**Crystals that contain oxygen and their calculated elastic constant C11 and shear modulus**

Each of the 14 crystals that contain oxygen in the table was calculated with LDA using SIESTA, and the columns give their elastic constant C11 and shear modulus.

```
crystal           structure  C11 (GPa)  shear modulus (GPa)
HfO2                 rutile     297.96                109.2
BaSnSO6               F-43m     296.54                 97.6
MgBeO2                 P3m1     220.21                 54.7
BaSnO2                 P4mm     134.83                 36.0
Li2O           antifluorite     215.15                 73.5
TiSiO4                F-43m     144.22                 26.1
SnO2               P4_2/mnm     209.70                 75.1
WO2                  rutile     481.11                159.5
PbO                  P4/nmm      78.45                 15.1
LiBiO3                 R-3c     206.93                 60.6
PbO               rock salt     204.24                 44.8
CsNbO3     cubic perovskite     392.88                128.2
ZnCdSn2O4            P4/mmm     220.69                 41.4
Ba2NaBrO6             Fm-3m     192.17                 65.2
```

The highest shear modulus in the table belongs to WO2 (159.5 GPa), the lowest to PbO (P4/nmm) (15.1 GPa). Crystals with a higher shear modulus tend to have a higher elastic constant C11 as well, although the trend is not without exceptions.

Ba2NaBrO6 and ZnCdSn2O4 go against this trend. Ba2NaBrO6 has the higher shear modulus of the two (65.2 GPa against 41.4 GPa), yet its elastic constant C11, 192.17 GPa, is lower than that of ZnCdSn2O4, 220.69 GPa. A further exception is found for SnO2 and MgBeO2. The shear modulus of SnO2 is higher (75.1 GPa against 54.7 GPa), yet its elastic constant C11 is lower (209.70 GPa against 220.21 GPa).